Crystals that contain neodymium compared by net spin moment per atom and density of states near the Fermi level

We use FLEUR to calculate, with LDA, the net spin moment per atom and density of states near the Fermi level of 9 crystals that contain neodymium. The table collects the results. Before these calculations, we relax the crystal structures with PBEsol. The formula fixes the mean atomic mass, so no calculation enters it.

| crystal | structure | mean atomic mass (u) | net moment per atom (μB) | DOS within 0.2 eV of the Fermi level (states/eV per atom) |
|---|---|---|---|---|
| NdPt3 | Cu3Au type | 182 | 0.7 | 4.1 |
| NdAuSn | P6_3mc | 153 | 1.1 | 3.6 |
| NdIr3B2 | P6/mmm | 124 | 0.6 | 1.9 |
| NdBi2BrO4 | P4/mmm | 88 | 0.4 | 1.4 |
| NdZn2Si2 | I4/mmm | 66 | 0.7 | 2.6 |
| Nd2PdO4 | I4/mmm | 66 | 0.8 | 2.8 |
| NdGaO3 | cubic perovskite | 52 | 0.6 | 1.9 |
| NdVO3 | cubic perovskite | 49 | 0.7 | 2.2 |
| NdB6 | Pm-3m | 30 | 0.5 | 2.0 |

NdAuSn has the largest net spin moment per atom in the table, 1.1 μB, and NdBi2BrO4 has the smallest net spin moment per atom, 0.4 μB. On the whole, the crystals with the higher density of states near the Fermi level also have the larger net spin moment per atom. The tendency fails for NdPt3 against Nd2PdO4: the density of states near the Fermi level of NdPt3 is higher (4.1 states/eV per atom versus 2.8 states/eV per atom), and still its net spin moment per atom is smaller (0.7 μB versus 0.8 μB).